### Values of change in volume per atom, substitution energy and gap between filled and empty levels calculated for zirconium-doped crystals that contain oxygen

The change in volume per atom, substitution energy and gap between filled and empty levels reported here for 11 zirconium-doped crystals that contain oxygen are calculated values. They were obtained with Quantum ESPRESSO 7.5, using PBEsol.

| crystal | crystal structure | defect | change in volume (%) | substitution energy (eV) | gap between filled and empty levels (eV) |
|---|---|---|---|---|---|
| YAlO3 | Imma | Zr-doped, cell of 40 atoms | -0.267 | 2.973 | 0.106 |
| LaYO3 | P3m1 | Zr-doped, cell of 30 atoms | -0.793 | 2.155 | 0.000 |
| Li2TaNbO6 | R3 | Zr-doped, cell of 40 atoms | 1.214 | 1.595 | 0.000 |
| NaScO2 | I4_1/amd | Zr-doped, cell of 32 atoms | 0.854 | 1.585 | 0.000 |
| HfTiO4 | C2/m | Zr-doped, cell of 36 atoms | 0.186 | 0.430 | 2.753 |
| Ba2HfTiO6 | Fm-3m | Zr-doped, cell of 40 atoms | 0.207 | 0.404 | 2.438 |
| HfTi2O6 | C2 | Zr-doped, cell of 36 atoms | 0.102 | 0.248 | 3.828 |
| SrTiO3 | cubic perovskite | Zr-doped, cell of 35 atoms | 2.682 | -0.186 | 2.010 |
| BaTiO3 | R3m | Zr-doped, +1% biaxial strain in the (0001) plane, cell of 35 atoms | 0.781 | -0.825 | 2.385 |
| BaTiB2O6 | R-3 | Zr-doped, cell of 40 atoms | 2.221 | -1.036 | 2.703 |
| V2AlAuO7 | C2 | Zr-doped, cell of 33 atoms | 2.536 | -1.238 | 0.330 |

With 2.682 %, Zr-doped SrTiO3 has the largest change in volume per atom of all crystals in the table, whereas the change in volume per atom of Zr-doped LaYO3 is smallest, at -0.793 %. Where the substitution energy is higher, the change in volume per atom is mostly smaller. An exception to this trend is Zr-doped Li2TaNbO6: its substitution energy is higher than that of Zr-doped HfTi2O6 (1.595 eV vs 0.248 eV), yet its change in volume per atom is larger (1.214 % vs 0.102 %).